### Computed densities, crystals that contain niobium

Calculated densities for 20 crystals that contain niobium are tabulated here. Method: PBEsol, program: VASP. The mean atomic mass is not a calculated result. It follows from the formula.

| crystal | mean atomic mass (u) | density (g/cm³) |
|---|---|---|
| Nb4CoSi (P4/mcc) | 76.44 | 8.16 |
| NaLiNb2O6 (R3m) | 31.17 | 4.20 |
| Hf5NbN6 (C2/m) | 89.12 | 13.22 |
| BaScNbPbO6 (R3) | 57.84 | 7.09 |
| Ba2NbBiO6 (P4/mmm) | 67.25 | 7.13 |
| TiNbN2 (R3m) | 42.20 | 5.63 |
| Li2NbSbSe6 (R-3) | 70.24 | 5.34 |
| Ta3NbS10 (Cm) | 68.31 | 4.75 |
| Ti3Nb2W3N8 (P3m1) | 62.06 | 10.31 |
| HfNbWC3 (P3m1) | 81.88 | 12.28 |
| HfNbPb2O6 (P4/mmm) | 78.18 | 9.60 |
| Hf3Nb3B4 (Amm2) | 85.74 | 10.75 |
| Ca2HfNbO6 (P4/mmm) | 44.75 | 5.71 |
| NbCr4N5 (Immm) | 37.09 | 6.85 |
| Ta2NbC3 (P-6) | 81.81 | 11.40 |
| Lu2TiNbO7 (Cm) | 54.79 | 6.24 |
| NbV3 (Fm-3m) | 61.43 | 7.22 |
| Ti2TaNbAl8Ni4 (Fmm2) | 51.26 | 5.99 |
| NbSnO4 (Cmmm) | 45.94 | 6.30 |
| NbSi5C6 (P3m1) | 25.45 | 3.85 |

The density ranges from 3.85 g/cm³ for NbSi5C6 to 13.22 g/cm³ for Hf5NbN6. As a rule, though not without exceptions, a crystal with a higher mean atomic mass also has a higher density. Not every pair follows this. For Ta3NbS10 the mean atomic mass is 68.31 u, for NbCr4N5 it is 37.09 u, yet the density of Ta3NbS10, at 4.75 g/cm³, is lower than the 6.85 g/cm³ of NbCr4N5. Volume per atom: 23.9 Å³ for Ta3NbS10, 9.0 Å³ for NbCr4N5. This alone explains why Ta3NbS10 is the less dense crystal even with heavier atoms, since density is mean atomic mass over volume per atom. Crystals that contain hafnium, 5 in all, show a mean density of 10.31 g/cm³. For the others the mean is 6.70 g/cm³.